Computed mean nearest-neighbour distance and minimum direct gap of some films that contain tellurium

Using Quantum ESPRESSO, the mean nearest-neighbour distance and minimum direct gap of 6 films that contain tellurium were calculated with PBE. The results are set out in the table below.

<table>
<tr><th>crystal</th><th>crystal structure</th><th>film</th><th>mean nearest-neighbour distance (Å)</th><th>minimum direct gap (eV)</th></tr>
<tr><td>K2SnTe3(001)</td><td>Cmce</td><td>4.4 Å</td><td>3.00</td><td>1.464</td></tr>
<tr><td>SnTe(001)</td><td>rock salt</td><td>12.8 Å</td><td>2.99</td><td>0.481</td></tr>
<tr><td>Hg5Te2Se2S(11-20)</td><td>R3m</td><td>6.8 Å</td><td>2.66</td><td>0.678</td></tr>
<tr><td>Cd3TeSeS(100)</td><td>Imm2</td><td>6.6 Å</td><td>2.62</td><td>1.197</td></tr>
<tr><td>Zn4TeSe2S(11-20)</td><td>P3m1</td><td>8.2 Å</td><td>2.41</td><td>1.881</td></tr>
<tr><td>Li6TeO6(10-11)</td><td>R-3</td><td>15.0 Å</td><td>1.93</td><td>2.693</td></tr>
</table>

As a rule, though not always, the crystals whose minimum direct gap is larger are those whose mean nearest-neighbour distance is smaller. The tendency has exceptions. One is K2SnTe3(001), which has a larger minimum direct gap than Hg5Te2Se2S(11-20) (1.464 eV against 0.678 eV) but a mean nearest-neighbour distance of 3.00 Å, larger than the 2.66 Å of Hg5Te2Se2S(11-20). No crystal in the table exceeds Li6TeO6(10-11) in minimum direct gap, which reaches 2.693 eV there, and none falls below SnTe(001), at 0.481 eV.